## Crystals of space group Cm compared by minimum direct gap and formation energy

The table below lists the minimum direct gap and formation energy of 13 crystals of space group Cm, calculated with PBE in Quantum ESPRESSO. The mean atomic mass in the table is not a result of the calculations but follows directly from the formula.

```
crystal,minimum direct gap (eV),mean atomic mass (u),formation energy (eV/atom)
CaMgC4,2.97,19,0.159
Sc2TiSiO7,4.08,25,-3.229
ZrTi5N4O6,1.72,30,-2.377
Mg3Zn2CdO6,1.39,34,-1.934
LaAlO3,3.58,43,-3.055
YGa4InN6,1.38,47,-0.521
Al2GaIn2P5,1.44,51,-0.422
MgSn5O6,1.69,59,-1.426
Al8Sb3As5,0.66,60,-0.339
GeSn5O6,1.23,64,-1.224
Al3GaIn2As6,0.48,69,-0.367
Zn5Te3Se2,0.87,87,-0.542
Cd6Te3Se2S,0.28,104,-0.513
```

We can see a general tendency here: where the mean atomic mass is higher, the minimum direct gap is mostly smaller. The tendency does not hold for LaAlO3 and ZrTi5N4O6. With a higher mean atomic mass (43 u against 30 u), LaAlO3 still has a larger minimum direct gap (3.58 eV against 1.72 eV). The minimum direct gap is largest for Sc2TiSiO7, where it reaches 4.08 eV, and smallest for Cd6Te3Se2S, where it comes to 0.28 eV. If we separate out the 6 crystals that contain oxygen, their mean minimum direct gap comes to 2.28 eV, compared with 1.15 eV for the others.